We now look at 10 films with (001) faces. Their ionisation energy and electron affinity, as given below, come from PBE calculations carried out in CP2K.

```
crystal,crystal structure,film,ionisation energy (eV),electron affinity (eV)
YNbO4(001),P2/c,8.0 Å,7.24,3.7
MoSBr(001),F-43m,15.1 Å,5.01,4.5
SrSnO3(001),Pnma,8.7 Å,5.99,5.0
GeO2(001),P4_2/mnm,4.4 Å,7.06,6.6
CO2(001),P4_12_12,12.7 Å,9.28,3.7
SiO2(001),P4_12_12,8.9 Å,8.18,4.7
ScN(001),rock salt,11.2 Å,3.61,3.6
SnTe(001),rock salt,19.2 Å,4.30,3.8
HfO2(001),P2_1/c,13.2 Å,7.11,3.4
CaBr2(001),–,"11 Å, Ca at the surface",6.37,2.3
```

The largest electron affinity in the table belongs to GeO2(001) (6.6 eV). The smallest electron affinity belongs to CaBr2(001) (2.3 eV). For this set of crystals, the ionisation energy and the electron affinity vary without any clear link between them. GeO2(001) and HfO2(001) have nearly the same ionisation energy (7.06 eV and 7.11 eV), yet their values of electron affinity differ clearly: 6.6 eV against 3.4 eV.